Here we give the density of states near the Fermi level and net spin moment per atom of 13 crystals that contain ruthenium. The values come from r2SCAN+rVV10 calculations in VASP. The atomic positions and cells had been relaxed with PBEsol before these runs. Unlike the other columns, the mean atomic mass follows directly from the formula.

| crystal | structure | DOS within 0.2 eV of the Fermi level (states/eV per atom) | mean atomic mass (u) | net moment per atom (μB) |
|---|---|---|---|---|
| CoRu | R-3m | 1.25 | 80.00 | 1.16 |
| Co4NiRu5 | P4/mmm | 1.09 | 79.98 | 1.28 |
| Ni2CuRu | R3m | 1.07 | 70.50 | 0.31 |
| FeRu | Fd-3m | 0.98 | 78.46 | 1.16 |
| Co3Ni2IrRu2 | Pmmm | 0.88 | 86.07 | 1.11 |
| AlCoRu | Cmcm | 0.68 | 62.33 | 0.84 |
| FeRuBi2O6 | R3 | 0.59 | 67.09 | 0.49 |
| CoRuSiGe | Pmn2_1 | 0.50 | 65.18 | 0.19 |
| GdRu2Si2 | I4/mmm | 0.47 | 83.11 | 1.44 |
| RuWO5 | I4mm | 0.36 | 52.13 | 0.21 |
| SrRu2PbO6 | I-42m | 0.30 | 59.30 | 0.40 |
| Ba2NbRuO6 | P4/mmm | 0.19 | 56.46 | 0.12 |
| Sr2NbRuO6 | P4/mmm | 0.18 | 46.52 | 0.12 |

Of all crystals here, CoRu has the highest density of states near the Fermi level. Its value is 1.25 states/eV per atom. The lowest density of states near the Fermi level belongs to Sr2NbRuO6, with 0.18 states/eV per atom. Crystals with a higher mean atomic mass mostly have a higher density of states near the Fermi level as well. There are exceptions. Compare GdRu2Si2 and Ni2CuRu: mean atomic mass 83.11 u and 70.50 u, density of states near the Fermi level 0.47 states/eV per atom and 1.07 states/eV per atom. Here the crystal with the higher mean atomic mass has the lower density of states near the Fermi level, against the trend. The same happens with Co3Ni2IrRu2 and Co4NiRu5. Here Co3Ni2IrRu2 has the higher mean atomic mass (86.07 u, while Co4NiRu5 has 79.98 u). Still, Co3Ni2IrRu2 has the lower density of states near the Fermi level: 0.88 states/eV per atom against 1.09 states/eV per atom. The density of states near the Fermi level averages 0.32 states/eV per atom over the 5 crystals that contain oxygen. Over the other crystals it averages 0.86 states/eV per atom.